For 8 films with (10-11) faces that contain germanium, we calculate the surface energy and mean nearest-neighbour distance with PET-OMat-S, running the calculations in UPET, and collect the results in the table below.

```
crystal             crystal structure    film  surface energy (J/m²)  mean nearest-neighbour distance (Å)
TiCo6Ge6(10-11)                P6/mmm   3.8 Å                   1.35                                 2.32
NbCo6Ge6(10-11)                P6/mmm   3.7 Å                   1.31                                 2.32
VCo6Ge6(10-11)                 P6/mmm  11.2 Å                   1.45                                 2.40
LiFe6Ge4(10-11)                  R-3m   8.4 Å                   1.46                                 2.44
NbFe6Ge6(10-11)                P6/mmm  11.5 Å                   1.28                                 2.48
CaAl2Ge2(10-11)                 P-3m1   6.5 Å                   0.85                                 2.60
GeBi2Te2Se2(10-11)               R-3m  10.7 Å                   0.12                                 2.79
GeSb2Te4(10-11)                  R-3m   3.7 Å                   0.28                                 2.91
```

Crystals with a larger mean nearest-neighbour distance mostly have a lower surface energy. With a mean nearest-neighbour distance of 2.44 Å, LiFe6Ge4(10-11) outranks NbCo6Ge6(10-11) at 2.32 Å. Its surface energy, however, comes out higher: 1.46 J/m² for LiFe6Ge4(10-11) against 1.31 J/m² for NbCo6Ge6(10-11). Among the crystals, 3 contain cobalt. Their mean surface energy is 1.37 J/m², against 0.80 J/m² for all the others. The highest surface energy belongs to LiFe6Ge4(10-11) (1.46 J/m²) and the lowest to GeBi2Te2Se2(10-11) (0.12 J/m²).